I calculated the density of states near the Fermi level and mean nearest-neighbour distance of 7 sheets that contain selenium with LDA in CP2K 2026.2. The results are in the table.

| crystal | form | DOS within 0.2 eV of the Fermi level (states/eV per atom) | mean nearest-neighbour distance (Å) |
|---|---|---|---|
| Sn4Te2SeS5 | single layer | 0.173 | 2.62 |
| ZnSiSe3 | single layer | 0.239 | 2.44 |
| Ga2TeSeS | single layer | 0.256 | 2.52 |
| Ti3Se4S2 | single layer | 0.271 | 2.43 |
| TiSe2 | parallel, Se over Se | 0.285 | 2.51 |
| CrAsSe4 | single layer | 0.485 | 2.46 |
| MoSnSe4 | single layer | 0.566 | 2.54 |

- MoSnSe4 has the highest density of states near the Fermi level in the table (0.566 states/eV per atom). The lowest density of states near the Fermi level belongs to Sn4Te2SeS5 (0.173 states/eV per atom).
- In this table the density of states near the Fermi level and the mean nearest-neighbour distance show no clear relation.
- Split the table by whether the crystals contain sulfur: the 3 that do average 0.233 states/eV per atom in density of states near the Fermi level, the others 0.394 states/eV per atom.